Density of states near the Fermi level, work function and surface energy of films that contain titanium

The calculations used PBEsol in VASP and cover 6 films that contain titanium. For each, the table gives the density of states near the Fermi level, work function and surface energy.

| crystal | crystal structure | film | DOS within 0.2 eV of the Fermi level (states/eV per atom) | work function (eV) | surface energy (J/m²) |
|---|---|---|---|---|---|
| HfTi2(100) | C2/m | 4.8 Å | 1.639 | 4.190 | 1.781 |
| TiMnSi2(100) | Pmn2_1 | 3.8 Å | 1.017 | 4.532 | 2.070 |
| TiSe(100) | Pnma | 12.8 Å | 0.963 | 4.770 | 1.751 |
| TiAl2(100) | Cmmm | 9.8 Å | 0.669 | 4.264 | 1.919 |
| TiTaSi4(001) | P2/c | 8.3 Å | 0.531 | 4.295 | 2.686 |
| Zr2Ti2C3N(11-20) | R-3m | 7.9 Å | 0.302 | 3.567 | 3.147 |

The density of states near the Fermi level is highest for HfTi2(100) and lowest for Zr2Ti2C3N(11-20). The surface energy mostly decreases as the density of states near the Fermi level increases, so a higher density of states near the Fermi level usually means a lower surface energy. The tendency does not hold for HfTi2(100) and TiSe(100). Although HfTi2(100) has a higher density of states near the Fermi level, 1.639 states/eV per atom compared with 0.963 states/eV per atom, its surface energy of 1.781 J/m² is higher than the 1.751 J/m² of TiSe(100).